Distance to the site's neighbours and change in volume per atom of point defects in crystals that contain silicon

Here are distance to the site's neighbours and change in volume per atom for 7 point defects in crystals that contain silicon. All values come from r2SCAN calculations run in the unnamed plane-wave code.

```
crystal	crystal structure	defect	mean distance to neighbours (Å)	change in volume (%)
WMoSi4C6	P3m1	Al-doped, cell of 48 atoms	1.998	0.7
Si5Ge6Sn	P3m1	Bi-doped, cell of 48 atoms	2.687	0.7
W3MoSi8	C2/m	Ga-doped, cell of 36 atoms	2.640	0.5
Ta4SiC3	P6_3/mmc	16.7% As	2.644	0.2
SiGe6Sn5	P31m	P-doped, cell of 36 atoms	2.584	0.1
Ti3TaSi3Ge	Pmm2	V-doped, cell of 32 atoms	2.774	-0.6
SiSn	Cm	12.5% Ga	2.483	-3.2
```

There is no obvious pattern linking distance to the site's neighbours to change in volume per atom among these crystals.